## Shear modulus and volume per atom computed for crystals of four elements

We used UPET 0.3.1 with PET-OMAD-S to calculate the shear modulus and volume per atom of 11 crystals of four elements, and the table summarizes what came out.

| crystal | structure | shear modulus (GPa) | volume per atom (Å³) |
|---|---|---|---|
| Zr2HfTiN4 | Imma | 140.22 | 11.15 |
| MgAlInS4 | Imma | 26.23 | 20.42 |
| MgZnAu2Pt8 | Cm | 54.12 | 15.25 |
| Zn4HgTe2Se3 | R3m | 21.25 | 25.68 |
| TlBiTeSe | R3m | 17.71 | 31.05 |
| Li2Mg2BiAs | P-4m2 | 27.17 | 22.39 |
| Sn5Pb5Te4S6 | Cm | 17.22 | 27.88 |
| Mg2Hg2Te3Se | Fmm2 | 10.70 | 32.21 |
| Ga4SbAs2P | Cm | 35.82 | 23.35 |
| Li2TiMoO6 | R3 | 55.22 | 9.95 |
| TiTaSiGe | Pmm2 | 66.79 | 15.58 |

Across the table, the volume per atom ranges from 9.95 Å³ for Li2TiMoO6 to 32.21 Å³ for Mg2Hg2Te3Se. The volume per atom and the shear modulus broadly move in opposite directions: a larger volume per atom usually comes with a lower shear modulus. Ga4SbAs2P and MgAlInS4 go against this tendency: with a volume per atom of 23.35 Å³, Ga4SbAs2P exceeds MgAlInS4 (20.42 Å³) in this respect, yet its shear modulus, 35.82 GPa, is higher than that of MgAlInS4, 26.23 GPa. Taken as a group, the 3 crystals that contain titanium average 12.23 Å³ in volume per atom, against 24.78 Å³ for all other entries.